## A table of densities of states near the Fermi level for crystals that contain boron

Using MS2 in GPAW, we obtained the densities of states near the Fermi level of 9 crystals that contain boron. The table shows them. The structures come from an earlier relaxation with PBE. The column for mean atomic mass is derived from the formula rather than calculated.

| crystal | mean atomic mass (u) | DOS within 0.2 eV of the Fermi level (states/eV per atom) |
|---|---|---|
| ScTaB4 (Pmmm) | 45 | 0.11 |
| InBAs2 (P3m1) | 69 | 0.13 |
| ScVB4 (Pmmm) | 23 | 0.20 |
| BaRh2B2 (I4/mmm) | 73 | 0.23 |
| BaIr2B2 (I4/mmm) | 109 | 0.25 |
| Mn2AlB2 (Cmmm) | 32 | 0.36 |
| VB2 (P6/mmm) | 24 | 0.40 |
| LaCo2B2 (I4/mmm) | 56 | 0.41 |
| Ti3AlB (Pm-3m) | 36 | 0.57 |

We find no clear link between mean atomic mass and density of states near the Fermi level in these crystals. The highest density of states near the Fermi level in the table belongs to Ti3AlB (0.57 states/eV per atom). The lowest density of states near the Fermi level belongs to ScTaB4 (0.11 states/eV per atom).